Listed here are the defect formation energy and gap between filled and empty levels of 11 point defects in crystals that contain oxygen, as obtained from r2SCAN calculations run in VASP.

```
crystal     crystal structure                                                     defect  defect formation energy (eV)  gap between filled and empty levels (eV)
MgZnSiO4                 Imma  O vacancy (next to 1 Mg, 2 Si and 1 Zn), cell of 27 atoms                         6.160                                     2.524
MgZnO2                   R-3m                           F interstitial, cell of 29 atoms                         1.745                                     1.919
Al3GaO6                    Cm                 Al vacancy (site 2 of 3), cell of 29 atoms                        12.732                                     0.570
Ca4Sb2O                I4/mmm                                O vacancy, cell of 34 atoms                         6.723                                     0.527
MgZn2Cd3O6               P3m1                        Cd-on-Mg antisite, cell of 48 atoms                         3.349                                     0.369
ZrSeO                  P4/nmm                               Se vacancy, cell of 23 atoms                         2.885                                     0.258
TiVO3                     R3c                               Ti vacancy, cell of 39 atoms                         4.811                                     0.220
YAlO3                    Imma                          Li interstitial, cell of 41 atoms                         4.149                                     0.160
Zn2Ni3O8               P6_3mc                          Zn interstitial, cell of 27 atoms                        −2.264                                     0.109
Au2O                    Pn-3m                               Au vacancy, cell of 23 atoms                        −0.028                                     0.000
Mg2Zn5O7                  R3m                          Li interstitial, cell of 43 atoms                        −0.175                                     0.000
```

- The 4 crystals that contain magnesium have a mean gap between filled and empty levels of 1.203 eV. For the others, the mean is 0.263 eV.
- On the whole, a larger gap between filled and empty levels goes together with a higher defect formation energy in this table.
- Compare the F interstitial in MgZnO2 with the Ti vacancy in TiVO3. The gap between filled and empty levels of the F interstitial in MgZnO2 is larger (1.919 eV against 0.220 eV), while its defect formation energy is lower (1.745 eV against 4.811 eV), contrary to the tendency.